Density and volume per atom of crystals of space group Pmmm

I calculated the density and volume per atom of 9 crystals of space group Pmmm with rev-vdW-DF2 in CP2K 2026.2, and the table below lists the results. The mean atomic mass is determined by the formula and is not a computed result.

| crystal | density (g/cm³) | mean atomic mass (u) | volume per atom (Å³) |
|---|---|---|---|
| HfTi2NbO8 | 6.0 | 41 | 11.39 |
| Hf3TiO8 | 9.5 | 59 | 10.35 |
| SrCaAsCl | 3.4 | 60 | 28.68 |
| Mg2Sn2TeSe2S | 4.9 | 75 | 25.82 |
| Rb2Ge2I3Cl3 | 3.7 | 80 | 35.89 |
| NbSbI4Cl4 | 4.5 | 86 | 31.78 |
| Rb2Sn2I3Cl3 | 3.5 | 90 | 42.17 |
| Sn4TeSe2S | 5.7 | 99 | 28.88 |
| Ta4Si3Ge | 11.4 | 110 | 16.04 |

- The largest volume per atom here belongs to Rb2Sn2I3Cl3, at 42.17 Å³. At the other end is Hf3TiO8, with 10.35 Å³.
- As a rule, a larger volume per atom goes with a lower density in this table.
- Rb2Ge2I3Cl3 does not fit this: its volume per atom is larger than that of SrCaAsCl (35.89 Å³ against 28.68 Å³), yet its density is higher (3.7 g/cm³ against 3.4 g/cm³).
- Rb2Ge2I3Cl3 is denser than SrCaAsCl despite its larger volume per atom, because its atoms weigh more on average (80 u against 60 u).
- I get a mean volume per atom of 36.61 Å³ for the 3 crystals that contain iodine and 20.19 Å³ for the remaining ones.